The formation energy, mean nearest-neighbour distance and net spin moment per atom of 12 crystals that contain chlorine are shown below. They were computed with VASP at the rev-vdW-DF2 level.

```json
[
  {"crystal": "NiCl2", "structure": "fluorite", "formation energy (eV/atom)": -0.215, "mean nearest-neighbour distance (Å)": 2.616, "net moment per atom (μB)": 0.67},
  {"crystal": "CrAsCl", "structure": "P3m1", "formation energy (eV/atom)": -0.291, "mean nearest-neighbour distance (Å)": 2.473, "net moment per atom (μB)": 1.05},
  {"crystal": "FeCl2", "structure": "fluorite", "formation energy (eV/atom)": -0.461, "mean nearest-neighbour distance (Å)": 2.661, "net moment per atom (μB)": 1.33},
  {"crystal": "Ag2ReCl6", "structure": "R-3", "formation energy (eV/atom)": -0.646, "mean nearest-neighbour distance (Å)": 2.409, "net moment per atom (μB)": 0.33},
  {"crystal": "MnNiI2Cl2", "structure": "Cm", "formation energy (eV/atom)": -0.695, "mean nearest-neighbour distance (Å)": 2.560, "net moment per atom (μB)": 1.15},
  {"crystal": "Ni3BrCl5", "structure": "Cm", "formation energy (eV/atom)": -0.730, "mean nearest-neighbour distance (Å)": 2.397, "net moment per atom (μB)": 0.67},
  {"crystal": "FeCl3", "structure": "P312", "formation energy (eV/atom)": -0.829, "mean nearest-neighbour distance (Å)": 2.387, "net moment per atom (μB)": 1.25},
  {"crystal": "CrFeBr3Cl3", "structure": "R3", "formation energy (eV/atom)": -0.956, "mean nearest-neighbour distance (Å)": 2.401, "net moment per atom (μB)": 0.25},
  {"crystal": "CdFeCl4", "structure": "C2/m", "formation energy (eV/atom)": -1.001, "mean nearest-neighbour distance (Å)": 2.506, "net moment per atom (μB)": 0.67},
  {"crystal": "Re2Cl5O4", "structure": "P1", "formation energy (eV/atom)": -1.139, "mean nearest-neighbour distance (Å)": 1.972, "net moment per atom (μB)": 0.09},
  {"crystal": "TiCl3", "structure": "P-31m", "formation energy (eV/atom)": -1.789, "mean nearest-neighbour distance (Å)": 2.413, "net moment per atom (μB)": 0.25},
  {"crystal": "VCrCl2O2", "structure": "Pmm2", "formation energy (eV/atom)": -1.837, "mean nearest-neighbour distance (Å)": 2.088, "net moment per atom (μB)": 0.83}
]
```

NiCl2 has the highest formation energy in the table (−0.215 eV/atom). The lowest belongs to VCrCl2O2 (−1.837 eV/atom). Crystals with a larger mean nearest-neighbour distance mostly have a higher formation energy as well. The tendency does not hold for TiCl3 and FeCl3. The mean nearest-neighbour distance of TiCl3 is larger: 2.413 Å against 2.387 Å. But its formation energy is lower: −1.789 eV/atom against −0.829 eV/atom. CdFeCl4 is another exception. Its mean nearest-neighbour distance of 2.506 Å is larger than that of Ag2ReCl6 (2.409 Å), yet its formation energy of −1.001 eV/atom is lower than the −0.646 eV/atom of Ag2ReCl6. A similar mean nearest-neighbour distance does not mean a similar formation energy. CrFeBr3Cl3 and TiCl3 have a mean nearest-neighbour distance of 2.401 Å and 2.413 Å, but a formation energy of −0.956 eV/atom and −1.789 eV/atom. The 3 crystals that contain nickel have a mean formation energy of −0.547 eV/atom. The others have a mean of −0.994 eV/atom.